### Results for films that contain gallium: band gap, surface energy and mean nearest-neighbour distance

The table lists the band gap, surface energy and mean nearest-neighbour distance of 11 films that contain gallium, calculated with PBE in VASP 6.6.1.

| crystal | crystal structure | film | band gap (eV) | surface energy (J/m²) | mean nearest-neighbour distance (Å) |
|---|---|---|---|---|---|
| Al3GaIn2N6(10-10) | P31m | 9.9 Å | 1.263 | 1.5 | 1.917 |
| AlGaInP3(11-20) | P3m1 | 6.0 Å | 0.663 | 0.7 | 2.390 |
| GaAlP2(010) | Pmc2_1 | 13.4 Å | 1.395 | 0.6 | 2.346 |
| Ga3AsN2(100) | I-4m2 | 7.0 Å | 0.000 | 0.7 | 2.021 |
| Ga4SbAs2P(010) | Cm | 8.2 Å | 1.029 | 0.5 | 2.447 |
| Ga5Sb4As(100) | I-4m2 | 4.3 Å | 0.688 | 0.4 | 2.591 |
| GaAu(010) | Pnma | 3.7 Å | 0.000 | 0.7 | 2.686 |
| GaInSbAs(010) | Pmm2 | 6.6 Å | 0.000 | 0.4 | 2.655 |
| Ga2In3(100) | I4/mmm | 5.1 Å | 0.000 | 0.5 | 3.017 |
| AlGaCoRu(110) | P4mm | 4.2 Å | 0.000 | 2.0 | 2.465 |
| GaAlN2(11-20) | R3m | 4.7 Å | 1.302 | 2.0 | 1.846 |

If the table is divided, the 5 crystals that contain aluminium give a mean band gap of 0.925 eV, and the others give 0.286 eV. On the whole, the mean nearest-neighbour distance is smaller where the band gap is larger, although the tendency is not strict. One departure from this is found for Ga5Sb4As(100) compared with Ga3AsN2(100). The band gap is larger for Ga5Sb4As(100) (0.688 eV against 0.000 eV), but the mean nearest-neighbour distance is larger (2.591 Å against 2.021 Å).